# Calculated band gaps for crystals that contain silicon

The table summarizes the band gaps computed for 9 crystals that contain silicon, using the PBE+D3(BJ) method as implemented in CP2K 2026.2. The geometries used here were obtained from an earlier relaxation with PBE. Unlike the other quantities, the mean atomic mass is fixed by the chemical formula and requires no calculation. Band gaps obtained with PBE+D3(BJ) are usually smaller than measured ones.

| crystal | mean atomic mass (u) | band gap (eV) |
|---|---|---|
| ZnSiSbAs (R3m) | 72.54 | 0.0 |
| SiGe2Pb3C6 (P31m) | 72.25 | 0.9 |
| Si2Ge5C3 (R3m) | 45.54 | 0.0 |
| Si2GeC (P3m1) | 35.20 | 0.0 |
| SiGe3O8 (P2/m) | 31.16 | 1.8 |
| Al2SiSnO7 (Cm) | 28.43 | 2.8 |
| Si8GeSnC10 (P1) | 26.81 | 1.5 |
| Si4GeC5 (I-4m2) | 24.50 | 1.5 |
| MgSiN2 (I-42d) | 20.10 | 3.5 |

When the crystals are divided according to whether they contain carbon, mean band gaps of 0.8 eV (for the 5 that do) and 2.0 eV (for the others) are obtained. As a general tendency, crystals whose mean atomic mass is higher have a smaller band gap. An exception is provided by SiGe2Pb3C6 and Si2GeC: SiGe2Pb3C6 has the higher mean atomic mass (72.25 u against 35.20 u), yet its band gap is larger (0.9 eV against 0.0 eV).